Results for point defects in crystals that contain titanium, distance to the site's neighbours, density of states near the Fermi level and change in volume per atom

The table below gives the distance to the site's neighbours, density of states near the Fermi level and change in volume per atom of 7 point defects in crystals that contain titanium, all calculated with PBE in Quantum ESPRESSO.

```
crystal   crystal structure                      defect  mean distance to neighbours (Å)  DOS within 0.4 eV of the Fermi level (states/eV per atom)  change in volume (%)
TiN               rock salt                       25% S                           2.2248                                                      0.585                14.966
Ti4CN3               P4/mmm   O-doped, cell of 32 atoms                           2.2257                                                      0.367                 0.348
Ti2N               I4_1/amd   P-doped, cell of 30 atoms                           2.2719                                                      0.536                 3.998
HfTiNbC3               P3m1                      25% Zr                           2.3026                                                      0.265                 0.309
Zr2Ti3N5               C2/m  Pb-doped, cell of 30 atoms                           2.4209                                                      0.390                 4.803
HfTiSi2              Pmc2_1                      25% Zr                           2.7594                                                      0.355                 2.084
Ti3TaSi8               Amm2                    12.5% Sb                           2.7669                                                      0.490                 6.940
```

TiN with 25% S has the highest density of states near the Fermi level in the table (0.585 states/eV per atom). The lowest density of states near the Fermi level belongs to HfTiNbC3 with 25% Zr (0.265 states/eV per atom). Crystals with a higher density of states near the Fermi level mostly have a larger change in volume per atom as well, though not without exceptions. Not every pair follows the tendency. O-doped Ti4CN3 has a higher density of states near the Fermi level than HfTiSi2 with 25% Zr (0.367 states/eV per atom against 0.355 states/eV per atom), yet its change in volume per atom of 0.348 % is smaller than the 2.084 % of HfTiSi2 with 25% Zr.